For 10 crystals that contain chromium, we calculate the transverse speed of sound and elastic constant C33 with PET-OMat-S, running the calculations in UPET 0.3.1, and collect the results in the table below.

| crystal | structure | transverse speed of sound (km/s) | C33 (GPa) |
|---|---|---|---|
| NbCrN2 | R-3m | 3.9 | 353.90 |
| ZrCr3CN3 | P3m1 | 4.8 | 658.64 |
| TaNbCr2N2 | P4mm | 3.9 | 491.98 |
| Ti3CrC2 | P6_3/mmc | 4.4 | 372.09 |
| CrFeNiPt | P4mm | 2.9 | 319.91 |
| Cr2AlN | P6_3/mmc | 3.5 | 299.30 |
| ZrCrCN | P4/mmm | 4.6 | 548.13 |
| CrFeO3 | R32 | 4.4 | 288.92 |
| CrFeSb2 | P-3m1 | 2.7 | 178.62 |
| CrPtTe2 | P-3m1 | 1.2 | 120.23 |

The elastic constant C33 ranges from 120.23 GPa for CrPtTe2 up to 658.64 GPa for ZrCr3CN3. Where the transverse speed of sound is higher, the elastic constant C33 tends to be higher too. The trend does not hold for CrFeO3 and NbCrN2. The transverse speed of sound of CrFeO3 (4.4 km/s) exceeds that of NbCrN2 (3.9 km/s), while the elastic constant C33 of CrFeO3 (288.92 GPa) is lower than the 353.90 GPa of NbCrN2.